Crystals of space group P-1 that contain sulfur: lattice parameter a and formation energy

I ran PBE+D3(BJ) calculations in GPAW for 10 crystals of space group P-1 that contain sulfur, and the table collects the resulting lattice parameter a and formation energy.

| crystal | a (Å) | formation energy (eV/atom) |
|---|---|---|
| Ti2NbSnS8 | 6.57 | -1.071 |
| NbSeSBr2 | 6.57 | -0.965 |
| MnS2 | 6.05 | -0.689 |
| Re3S4Cl | 6.34 | -0.679 |
| MnReS4 | 6.17 | -0.676 |
| Sn3Se2S4 | 6.44 | -0.493 |
| Sn3Se4S2 | 6.54 | -0.433 |
| Pt2Se3S | 6.06 | -0.387 |
| As2S3 | 5.80 | -0.193 |
| Sb8Te10SeS | 8.38 | -0.148 |

The formation energy is highest for Sb8Te10SeS, with -0.148 eV/atom, and lowest for Ti2NbSnS8, with -1.071 eV/atom. For these crystals, knowing the formation energy does not help much in guessing the lattice parameter a.